The table below gives maximum atomic spin moments for 6 crystals of space group P4/mbm, calculated with PBE using Quantum ESPRESSO. The mean atomic mass in the table is not a result of the calculations. It follows directly from the formula.

| crystal | mean atomic mass (u) | max. spin moment of an atom (μB) |
|---|---|---|
| Zr2CrB2 | 51.21 | 1.0 |
| Sr2RuSnO6 | 49.10 | 1.1 |
| Mn2Al5 | 34.97 | 2.1 |
| Sr2ZrRuO6 | 46.35 | 1.1 |
| Cs3CuF5 | 61.92 | 0.7 |
| NbRuPb2O6 | 70.44 | 0.6 |

The maximum atomic spin moment and the mean atomic mass mostly move in opposite directions: a larger maximum atomic spin moment usually comes with a lower mean atomic mass. Of the crystals listed, Mn2Al5 has the largest maximum atomic spin moment (2.1 μB) and NbRuPb2O6 the smallest (0.6 μB).